All values in the table are calculated results: the density of states near the Fermi level, maximum atomic spin moment and work function of 6 films with (0001) faces, obtained with vdW-DF-C09 in SIESTA. All crystal structures come from an earlier relaxation with PBE.

| crystal | crystal structure | film | DOS within 0.2 eV of the Fermi level (states/eV per atom) | max. spin moment of an atom (μB) | work function (eV) |
|---|---|---|---|---|---|
| TiAg2(0001) | – | 14 Å, Ti at the surface | 0.9 | 0.877 | 3.93 |
| Co5Ni2(0001) | – | 14 Å, Ni at the surface | 1.1 | 1.629 | 4.80 |
| Co(0001) | – | 14 Å, Co at the surface | 0.9 | 1.667 | 4.88 |
| Fe2Co5(0001) | – | 14 Å, Fe at the surface | 1.1 | 2.553 | 4.88 |
| Co5Ag2(0001) | – | 14 Å, Ag at the surface | 0.8 | 1.571 | 4.94 |
| Co2Ru(0001) | CdI2 type | 6.2 Å | 1.7 | 1.349 | 4.95 |

The maximum atomic spin moment ranges from 0.877 μB for TiAg2(0001) up to 2.553 μB for Fe2Co5(0001). The maximum atomic spin moment and the density of states near the Fermi level do not seem to be connected in any clear way here.